**Calculated mean nearest-neighbour distance, Debye temperature, degree of spin polarisation near the Fermi level and maximum atomic spin moment of crystals with the Heusler structure**

Using PBE in VASP 6.6.1, we calculate the mean nearest-neighbour distance, Debye temperature, degree of spin polarisation near the Fermi level and maximum atomic spin moment for each of 10 crystals with the Heusler structure. The table shows the values.

| crystal | mean nearest-neighbour distance (Å) | elastic Debye temperature (K) | degree of spin polarisation (%) | max. spin moment of an atom (μB) |
|---|---|---|---|---|
| TiGa2Ag | 2.7929 | 186.54 | 47.13 | 0.73 |
| CoRu2Sn | 2.6823 | 341.57 | 32.76 | 1.94 |
| Ta2CoMo | 2.7332 | 342.98 | 47.74 | 0.97 |
| Zn2RhRu | 2.6210 | 343.28 | 47.17 | 0.61 |
| TiAl2Pt | 2.7022 | 346.70 | 64.30 | 1.36 |
| FeRu2Sn | 2.6935 | 392.79 | 58.09 | 3.11 |
| MgFeCo2 | 2.5160 | 449.05 | 51.50 | 2.62 |
| MnGaCo2 | 2.4750 | 466.27 | 67.91 | 2.74 |
| TiMnCo2 | 2.5282 | 472.99 | 59.72 | 3.11 |
| MnCo2Si | 2.4362 | 569.01 | 99.80 | 2.99 |

- The Debye temperature ranges from 186.54 K for TiGa2Ag to 569.01 K for MnCo2Si.
- The Debye temperature tends to rise with the degree of spin polarisation near the Fermi level: where the degree of spin polarisation near the Fermi level is higher, the Debye temperature is mostly higher too.
- TiAl2Pt and MgFeCo2 go against this tendency. The degree of spin polarisation near the Fermi level of TiAl2Pt is higher (64.30 % against 51.50 %), yet its Debye temperature is lower (346.70 K against 449.05 K).
- For the remaining crystals the mean Debye temperature is 343.27 K, while for the 3 that contain manganese it is 502.76 K.
- A close match in degree of spin polarisation near the Fermi level (47.13 % for TiGa2Ag, 47.17 % for Zn2RhRu) does not carry over to the Debye temperature, which is 186.54 K for TiGa2Ag and 343.28 K for Zn2RhRu.